Listed below are 8 crystals that contain antimony with their elastic constant C11 and minimum optical phonon frequency. All values were computed with rVV10 using the unnamed plane-wave code.

```
crystal     structure  C11 (GPa)  min. optical phonon at Γ (cm⁻¹)
GeSb2Te4         R-3m      76.36                           -28.84
Sc3GeSbSe7       P3m1      88.69                            16.65
TaSbS4          P-6m2     139.79                            19.06
VSbS4           P-6m2     118.41                            19.28
NbSbS4          P-6m2     128.38                            19.80
GeSb2Se4          R3m      84.37                            36.76
GeSb2S4           R3m      91.20                            40.51
Ga4BiSb3         I4mm      53.24                            41.91
```

At the two ends of the range in elastic constant C11 stand TaSbS4, with 139.79 GPa, and Ga4BiSb3, with 53.24 GPa. Within this set, the elastic constant C11 does not follow the minimum optical phonon frequency in any recognizable way. Averaged over the 4 crystals that contain sulfur, the elastic constant C11 is 119.44 GPa. The remaining crystals average 75.67 GPa. In the series VSbS4 118.41 GPa, NbSbS4 128.38 GPa, TaSbS4 139.79 GPa, only one element changes, moving down its group, and the elastic constant C11 increases each time. Imaginary phonon frequencies are listed here as negative values. A structure with one or more of them is not stable in this form.